**Calculated values: basal-plane lattice thermal conductivity at 300 K, density and formation energy of crystals of space group R-3m**

We calculated the basal-plane lattice thermal conductivity at 300 K, density and formation energy of 17 crystals of space group R-3m with PBEsol in VASP. The table collects the results. The mean atomic mass follows from the formula and is not a calculated result.

| crystal | basal-plane lattice thermal conductivity at 300 K (W/(m K)) | density (g/cm³) | mean atomic mass (u) | formation energy (eV/atom) |
|---|---|---|---|---|
| RbScS2 | 4.9 | 3.4 | 49 | -1.77 |
| Ba2PCl | 2.4 | 4.2 | 85 | -1.71 |
| Sc4GaN5 | 14.0 | 4.9 | 32 | -1.69 |
| GaIn3Cd2O8 | 12.6 | 6.8 | 55 | -1.57 |
| Sr2PI | 2.1 | 4.1 | 83 | -1.52 |
| Ca2PI | 2.9 | 3.5 | 60 | -1.51 |
| Sc3InN4 | 14.2 | 5.5 | 38 | -1.51 |
| Y2ScGaN4 | 5.0 | 5.9 | 44 | -1.44 |
| Al4GaN5 | 26.4 | 4.8 | 25 | -1.16 |
| GaAl3N4 | 22.8 | 5.0 | 26 | -1.09 |
| Li4NCl | 3.6 | 1.7 | 13 | -0.92 |
| Mg2PI | 2.0 | 3.7 | 52 | -0.84 |
| B6O | 263.9 | 2.6 | 12 | -0.73 |
| ScGa2InN4 | 6.1 | 6.9 | 44 | -0.55 |
| MgSnN2 | 18.2 | 6.3 | 43 | -0.44 |
| K4BeAs2 | 1.2 | 2.2 | 45 | -0.38 |
| BP | 389.9 | 3.0 | 21 | -0.34 |

Where the mean atomic mass is higher, the basal-plane lattice thermal conductivity at 300 K is mostly lower. Against this tendency, MgSnN2 has a higher mean atomic mass than Li4NCl (43 u and 13 u) and still a higher basal-plane lattice thermal conductivity at 300 K (18.2 W/(m K) and 3.6 W/(m K)). The same holds for Ca2PI and K4BeAs2: although the mean atomic mass of Ca2PI (60 u) is higher than that of K4BeAs2 (45 u), the basal-plane lattice thermal conductivity at 300 K of Ca2PI (2.9 W/(m K)) is higher than that of K4BeAs2 (1.2 W/(m K)). Going down the group in Mg2PI 2.0 W/(m K), Ca2PI 2.9 W/(m K), Sr2PI 2.1 W/(m K), with only one element replaced, the basal-plane lattice thermal conductivity at 300 K shows no consistent direction. The basal-plane lattice thermal conductivity at 300 K ranges from 1.2 W/(m K) for K4BeAs2 to 389.9 W/(m K) for BP.